## Calculated surface energy relative to the bulk and H2, ionisation energy and band gap of films with (110) faces

For 6 films with (110) faces we calculated the surface energy relative to the bulk and H2, ionisation energy and band gap with LDA in CP2K, and the results are in the table below.

| crystal | crystal structure | film | surface energy against bulk and H2 (J/m²) | ionisation energy (eV) | band gap (eV) |
|---|---|---|---|---|---|
| Ge(110) | Ia-3 | 7.3 Å, H-capped | 0.1 | 4.1 | 0.7 |
| GeSn(110) | zinc blende | 10.8 Å, H-capped | 0.3 | 4.2 | 0.7 |
| SiGe2Sn(110) | I-42d | 6.3 Å, H-capped | 0.2 | 4.5 | 1.5 |
| Sn(110) | diamond | 6.9 Å, H-capped | 0.3 | 4.6 | 1.0 |
| Si(110) | diamond | 9.7 Å, H-capped | 0.0 | 4.7 | 1.0 |
| SiGe(110) | zinc blende | 3.9 Å, H-capped | 0.0 | 4.8 | 2.2 |

On the whole, the band gap and the ionisation energy go up together: a larger band gap tends to come with a higher ionisation energy. SiGe2Sn(110) and Si(110) do not follow this. The band gap of SiGe2Sn(110) is larger (1.5 eV versus 1.0 eV), but its ionisation energy of 4.5 eV is lower than the 4.7 eV of Si(110). Crystals that contain silicon (3 of them) have a mean band gap of 1.6 eV, compared with 0.8 eV for the others.